Here we turn to 8 films that contain oxygen. Their electron affinity, band gap and ionisation energy, as listed in the table, come from calculations with HSE06@PBE performed in GPAW 26.7.0. Before these calculations, all structures were relaxed with PBE.

```
crystal	crystal structure	film	electron affinity (eV)	band gap (eV)	ionisation energy (eV)
TeO2(001)	P2_12_12_1	8.8 Å	3.761	4.133	7.9
Mg3ZnO4(100)	I4/mmm	4.3 Å	2.399	3.903	6.3
AlInO3(010)	Cc	6.1 Å	4.093	3.598	7.7
Al2CO(11-20)	P-6m2	10.4 Å	2.560	3.318	5.9
MgBe3O4(11-20)	P3m1	5.7 Å	1.816	5.746	7.6
Li2TaSbO6(11-20)	R-3	5.2 Å	3.730	4.178	7.9
AgIO4(110)	I-42m	3.7 Å	5.482	2.908	8.4
GeO2(110)	rutile	9.5 Å	6.240	2.808	9.0
```

At the upper end of the band gap values stands MgBe3O4(11-20) with 5.746 eV. The lower end is held by GeO2(110), with 2.808 eV. Crystals with a larger electron affinity tend to have a smaller band gap. A comparison of TeO2(001) with Al2CO(11-20) runs the other way. With 3.761 eV against 2.560 eV, the electron affinity of TeO2(001) is larger, while its band gap, 4.133 eV against 3.318 eV, is larger.